Distance to the site's neighbours and change in volume per atom of point defects in crystals that contain zinc

We ran r2SCAN+D3(BJ)-ATM calculations in the unnamed code for 19 point defects in crystals that contain zinc and report their distance to the site's neighbours and change in volume per atom in the following table.

```
crystal      crystal structure                      defect  mean distance to neighbours (Å)  change in volume (%)
ZnAg2SiO4                   Pc  Cu-doped, cell of 32 atoms                           1.9654                 -0.36
ZnSnP2                   I-42d                      10% Te                           2.8026                  2.60
Ca3Zn2Cu2P4              P-3m1  Ge-doped, cell of 33 atoms                           2.3695                  1.17
ZnCu2SiS4               Pmn2_1  Ga-doped, cell of 32 atoms                           2.2640                  1.02
Cu2ZnSnS4                  I-4  Be-doped, cell of 32 atoms                           2.1353                 -3.54
ZnF2                    rutile  Al-doped, cell of 48 atoms                           1.8286                  0.28
ZnTe               zinc blende  Ge-doped, cell of 32 atoms                           2.4323                 -1.39
ZnSiO3                     R-3                      25% Sn                           2.0173                  6.87
Zn3Ga2Se6                   R3  Li-doped, cell of 33 atoms                           2.4609                  0.01
Th2Zn                   I4/mcm                    12.5% Cd                           2.7900                  1.34
ZnCdHgS3                    Cm  As-doped, cell of 36 atoms                           2.5520                  0.51
ZnS                zinc blende  Sc-doped, cell of 54 atoms                           2.4684                  1.34
ZnGeO3                     R3c   S-doped, cell of 40 atoms                           2.1848                  3.62
MgZn2O3                   Pmm2                    12.5% Ag                           2.2021                  2.51
ZnSnO3                     R-3  Se-doped, cell of 40 atoms                           2.4749                  2.12
InGaZnO4                   R3m   H-doped, cell of 28 atoms                           2.1965                  1.21
Zn6CdO7                   C2/m                     14.3% N                           2.1894                  0.21
Zn6TeSe3S2                  P2   P-doped, cell of 24 atoms                           2.3396                 -1.42
ScZnSi                   P-6m2                      25% Ti                           2.8425                 -3.34
```

Of all entries, ScZnSi with 25% Ti has the largest distance to the site's neighbours (2.8425 Å), while Al-doped ZnF2 has the smallest (1.8286 Å). For these crystals, knowing the distance to the site's neighbours tells you little about the change in volume per atom.